Table of work function and density of states near the Fermi level for films that contain nickel

The table below holds the work function and density of states near the Fermi level for 12 films that contain nickel. All values are computed with PBE in SIESTA 5.4.2. Before these calculations, the crystal structures were relaxed with PBEsol.

| crystal | crystal structure | film | work function (eV) | DOS within 0.2 eV of the Fermi level (states/eV per atom) |
|---|---|---|---|---|
| Co3Ni5Pt2Si20(11-20) | – | 9 Å, Pt at the surface | 4.758 | 0.27 |
| NiPdSi2(010) | Pmn2_1 | 10.7 Å | 4.593 | 0.34 |
| NiPdSiGe(100) | Pmn2_1 | 6.9 Å | 4.397 | 0.41 |
| YNi2B2C(100) | I4/mmm | 3.5 Å | 4.029 | 0.53 |
| CoNiSbI(11-20) | P3m1 | 5.9 Å | 4.172 | 0.65 |
| CoNiSi2(010) | Pmc2_1 | 5.7 Å | 4.031 | 0.75 |
| NiPtMo(100) | Imm2 | 5.4 Å | 4.512 | 0.78 |
| TiNiSi(010) | Pnma | 3.6 Å | 4.169 | 0.87 |
| NiMo3(111) | Cu3Au type | 4.4 Å | 4.149 | 1.10 |
| TiNi4Mo(110) | C2/m | 5.0 Å | 3.809 | 1.24 |
| Ni2Pt(10-11) | P-3m1 | 8.5 Å | 4.681 | 1.55 |
| Ni3Pd2(100) | – | 7 Å, Pd at the surface | 4.748 | 1.64 |

In this table Co3Ni5Pt2Si20(11-20) reaches the largest work function, 4.758 eV, while TiNi4Mo(110) has the smallest work function, 3.809 eV. Across this table, the work function shows no clear dependence on the density of states near the Fermi level. For the 3 crystals that contain platinum, the work function averages 4.650 eV, against 4.233 eV for the remaining ones.